Below are maximum zone-centre phonon frequency without LO shift, shear modulus and formation energy of 11 crystals of space group Cmmm. None of the values is measured. They were computed in SevenNet 0.13.0 with SevenNet-0.

| crystal | max. phonon at Γ, no LO shift (cm⁻¹) | shear modulus (GPa) | formation energy (eV/atom) |
|---|---|---|---|
| Ge3SnS4 | 221 | 27.1 | −0.20 |
| Zn2SiO4 | 820 | 47.9 | −1.83 |
| SnTeO4 | 649 | 58.3 | −1.27 |
| Y3NbO7 | 701 | 73.6 | −3.27 |
| MgZnF4 | 484 | 39.0 | −2.89 |
| NaLiTa2O6 | 883 | 98.1 | −2.67 |
| Ba3Zr2HfO9 | 736 | 90.7 | −3.32 |
| LaCdNiSi | 338 | 24.0 | −0.51 |
| Fe3Ni2Pt | 234 | 53.1 | −0.08 |
| TaRuO4 | 680 | 65.6 | −1.97 |
| Ge3SnSe4 | 150 | 34.7 | −0.25 |

The trend is positive. A higher shear modulus usually comes with a higher maximum zone-centre phonon frequency without LO shift. The trend fails for TaRuO4 and Zn2SiO4. By shear modulus, TaRuO4 is ahead: 65.6 GPa against 47.9 GPa. By maximum zone-centre phonon frequency without LO shift, the result is lower for TaRuO4: 680 cm⁻¹ against 820 cm⁻¹.

Of the crystals listed, 6 contain oxygen. On average, their shear modulus is 72.4 GPa. For the others it is 35.6 GPa. NaLiTa2O6 has the highest shear modulus in the table: 98.1 GPa. LaCdNiSi has the lowest: 24.0 GPa. These are calculated crystals. Some have not been made and exist only on paper. The calculations do not show which can be.